# Crystals of space group Fm-3m that contain fluorine: calculated minimum direct gap, lattice parameter a and effective electron mass

For this numerical experiment the minimum direct gap, lattice parameter a and effective electron mass of 9 crystals of space group Fm-3m that contain fluorine were calculated with SCAN, using GPAW, and the results are collected in the following table. The column giving the mean atomic mass is determined by the formula of each crystal rather than by the calculations.

| crystal | minimum direct gap (eV) | mean atomic mass (u) | a (Å) | electron mass (mₑ) |
|---|---|---|---|---|
| Na3ScF6 | 6.55 | 22.79 | 8.26 | 0.60 |
| K2SiF6 | 8.53 | 24.47 | 8.01 | 0.56 |
| Na3GaF6 | 6.35 | 25.27 | 8.04 | 0.56 |
| Na3YF6 | 6.05 | 27.19 | 8.58 | 0.61 |
| Na3InF6 | 5.67 | 29.78 | 8.38 | 0.58 |
| Na3TlF6 | 4.14 | 38.73 | 8.56 | 0.64 |
| In2SiF6 | 4.19 | 41.30 | 8.46 | 0.54 |
| Cs2SiF6 | 8.03 | 45.32 | 8.87 | 0.51 |
| Tl2SiF6 | 5.27 | 61.20 | 8.46 | 0.55 |

A general tendency emerges from the data, in that a larger lattice parameter a is usually found in crystals with a higher mean atomic mass. One pair that departs from this trend is In2SiF6 and Na3YF6. Although the mean atomic mass of In2SiF6 is higher (41.30 u compared with 27.19 u), its lattice parameter a of 8.46 Å is smaller than the 8.58 Å found for Na3YF6.